Below, 6 crystals that contain magnesium are compared by their band gap, mean nearest-neighbour distance and density of states near the Fermi level, each calculated with PBE+D3 as implemented in GPAW.

| crystal | structure | band gap (eV) | mean nearest-neighbour distance (Å) | DOS within 0.2 eV of the Fermi level (states/eV per atom) |
|---|---|---|---|---|
| MgAlHC | P4/mmm | 0.00 | 2.133 | 0.10 |
| LiMg2Zn | Heusler | 0.00 | 2.833 | 0.26 |
| LiMg2Ga | Heusler | 0.00 | 2.869 | 0.28 |
| LiMg2Tl | Heusler | 0.00 | 2.999 | 0.29 |
| MgCu2 | cubic Laves | 0.00 | 2.588 | 0.41 |
| LaMg3 | Fm-3m | 0.00 | 3.218 | 0.52 |

The largest mean nearest-neighbour distance in the table belongs to LaMg3 (3.218 Å), and the smallest to MgAlHC (2.133 Å). There is a general trend for the density of states near the Fermi level to be higher where the mean nearest-neighbour distance is larger. Still, there are departures from the trend, such as LiMg2Ga and MgCu2. Here LiMg2Ga has the larger mean nearest-neighbour distance, at 2.869 Å against 2.588 Å, while its density of states near the Fermi level is lower, at 0.28 states/eV per atom against 0.41 states/eV per atom.

One should expect the band gaps from PBE+D3 to fall below measured ones in most cases.